Table of change in volume per atom and maximum gap near the Fermi level for point defects in crystals that contain sulfur

For 10 point defects in crystals that contain sulfur, the change in volume per atom and maximum gap near the Fermi level given here come from PBEsol calculations run in VASP 6.6.1.

```
crystal,crystal structure,defect,change in volume (%),max. gap near the Fermi level (eV)
ZnAg2GeS4,I-4,"In-doped, cell of 32 atoms",1.5,0.76
CdS,wurtzite,"Cl-doped, cell of 36 atoms",1.7,1.03
Pb5Se2S3,R-3m,20% Ag,-7.8,0.39
Li2FeP2S6,P312,5.56% Te,3.0,0.42
K3NaS2O8,P-3m1,"Rb-doped, cell of 42 atoms",1.2,5.44
MgZn4S5,R3m,20% P,0.6,0.77
Al2CdS4,I-4,10% Si,1.4,2.63
ZnS,I-4m2,"6.25% P, −1% biaxial strain in the (001) plane",0.0,1.93
Zn3Cd5Se4S4,Cm,10% Ga,-0.3,0.50
Zn6SeS5,P3m1,"P-doped, cell of 48 atoms",0.3,1.53
```

Rb-doped K3NaS2O8 has the largest maximum gap near the Fermi level in the table (5.44 eV), and Pb5Se2S3 with 20% Ag has the smallest maximum gap near the Fermi level (0.39 eV). The change in volume per atom and the maximum gap near the Fermi level show no clear relation in this table.